# Results for crystals that contain sulfur: minimum direct gaps

For 9 crystals that contain sulfur, I calculated the minimum direct gaps with HSE06 in PySCF, and the results are in the table below. For the geometries, I used structures relaxed with PBEsol. The mean atomic mass in the table is not a calculated result. It follows directly from the formula.

```
crystal    structure  mean atomic mass (u)  minimum direct gap (eV)
KLiS          P4/nmm                 26.03                      4.3
TaCu3Se3S        R3m                 80.07                      3.0
Zn2CdS3         P3m1                 56.56                      2.4
HgPbSeS         P3m1                129.71                      1.3
Ag2BiAsS4       C2/m                 78.49                      0.9
Cd4TeSeS2       P3m1                 90.04                      0.5
CdHgSeS         P3m1                106.01                      0.5
CdHgSeS          R3m                106.01                      0.5
Tl2BiSbS4       C2/m                108.47                      0.4
```

Where the minimum direct gap is larger, the mean atomic mass tends to be lower. HgPbSeS and Cd4TeSeS2 go the other way. The minimum direct gap is 1.3 eV for HgPbSeS and 0.5 eV for Cd4TeSeS2, so larger for HgPbSeS, but the mean atomic mass of HgPbSeS is higher, 129.71 u against 90.04 u. KLiS has the largest minimum direct gap in the table, at 4.3 eV, and Tl2BiSbS4 the smallest, at 0.4 eV.